Calculations with PBE in GPAW with local orbitals give the minimum direct gap and ionisation energy listed below for 11 films that contain selenium. The structures entering these calculations were taken from an earlier relaxation with PBEsol.

| crystal | crystal structure | film | minimum direct gap (eV) | ionisation energy (eV) |
|---|---|---|---|---|
| PbSe(001) | rock salt | 15.3 Å | 0.674 | 4.221 |
| Cu2GeSe3(100) | Imm2 | 4.0 Å | 0.574 | 4.376 |
| SnPbSe2(11-20) | R-3m | 4.3 Å | 1.375 | 4.472 |
| NaBiSeS(11-20) | R3m | 6.1 Å | 0.727 | 4.631 |
| OsSbSe(010) | P2_1/c | 6.3 Å | 0.348 | 4.655 |
| InCuSe2(110) | I-42d | 6.1 Å | 1.011 | 4.915 |
| NaBiSe2(11-20) | R3m | 4.9 Å | 1.445 | 5.324 |
| Cd2TeSe(11-20) | P3m1 | 4.4 Å | 2.428 | 5.609 |
| ZnSe(110) | zinc blende | 6.0 Å | 2.068 | 5.638 |
| ZrHfSe4(100) | I-4m2 | 10.5 Å | 0.743 | 5.695 |
| ZnCdSe2(11-20) | P3m1 | 8.3 Å | 1.858 | 5.827 |

The minimum direct gap ranges from 0.348 eV for OsSbSe(010) to 2.428 eV for Cd2TeSe(11-20). Crystals with a higher ionisation energy tend to have a larger minimum direct gap as well.

One exception concerns ZrHfSe4(100) and NaBiSe2(11-20). The ionisation energy is higher for ZrHfSe4(100) (5.695 eV) than for NaBiSe2(11-20) (5.324 eV), while the minimum direct gap of ZrHfSe4(100), at 0.743 eV, is smaller than that of NaBiSe2(11-20), at 1.445 eV. Although the ionisation energy of ZnSe(110) (5.638 eV) is close to that of ZrHfSe4(100) (5.695 eV), their minimum direct gap differs clearly: 2.068 eV against 0.743 eV.